This table gives the formation energy and volume per atom of 12 crystals that contain gallium as calculated with PBE in VASP 6.6.1. The column of mean atomic mass comes from the formula, not from the calculations.

| crystal | structure | formation energy (eV/atom) | mean atomic mass (u) | volume per atom (Å³) |
|---|---|---|---|---|
| CaLiGaF6 | P-31c | -3.17 | 25.6 | 12.7 |
| GaFe4S8 | F-43m | -0.41 | 42.3 | 16.8 |
| Al4Ga3Co3 | Im-3m | -0.25 | 49.4 | 15.0 |
| Ca2Al6Ga6Ni5 | R-3m | -0.36 | 50.2 | 15.8 |
| Ca4LiGaAs4 | Cm | -1.00 | 53.7 | 24.6 |
| GaIn2P3 | Cmc2_1 | -0.28 | 65.4 | 24.4 |
| YGa3Fe | P4/mmm | -0.42 | 70.8 | 17.2 |
| DyGa6Ni6 | P6/mmm | -0.46 | 71.8 | 13.9 |
| TiGaSb | Fdd2 | -0.34 | 79.8 | 18.8 |
| Ga2InBiAs2 | P3m1 | -0.11 | 102.2 | 28.8 |
| Tm2Ga6FeBi2 | P4/mmm | -0.32 | 111.8 | 21.0 |
| Nd12Mn6Ga | Im-3 | 0.14 | 112.1 | 26.5 |

- In most pairs of crystals, the one with the larger volume per atom also has the higher mean atomic mass.
- GaFe4S8 and DyGa6Ni6 go against this tendency: GaFe4S8 has the larger volume per atom (16.8 Å³ against 13.9 Å³), yet its mean atomic mass is lower, 42.3 u against 71.8 u.
- Of all crystals in the table, Ga2InBiAs2 has the largest volume per atom, at 28.8 Å³, and CaLiGaF6 the smallest, at 12.7 Å³.

The densities here are likely to be slightly too low, since PBE usually gives volumes slightly larger than measured.